Listed below are the ionisation energy, band gap and electron affinity of 6 films that contain sulfur. The values were calculated with VASP 6.6.1 at the PBEsol+D3(BJ) level. All calculations were carried out on structures previously relaxed with r2SCAN.

```
crystal           crystal structure    film  ionisation energy (eV)  band gap (eV)  electron affinity (eV)
Zn2BeSe2S(11-20)               P3m1   3.8 Å                   6.195           3.11                    3.09
LaSO(110)                      Cmce  13.4 Å                   3.579           1.69                    1.89
SrAgSF(100)                  P4/nmm   8.1 Å                   3.905           0.91                    2.99
Cu2S(001)                  P4_32_12   7.8 Å                   4.715           1.01                    3.71
Zn2CdSeS2(100)                I-4m2   4.0 Å                   5.819           2.22                    3.60
La2SO2(10-11)                 P-3m1   9.3 Å                   4.839           2.82                    2.02
```

The largest band gap is found for Zn2BeSe2S(11-20) (3.11 eV), the smallest for SrAgSF(100) (0.91 eV). As a general tendency, crystals whose band gap is larger also have a higher ionisation energy. One counterexample is found in LaSO(110), whose band gap is larger than that of SrAgSF(100) (1.69 eV against 0.91 eV) while its ionisation energy is lower (3.579 eV against 3.905 eV).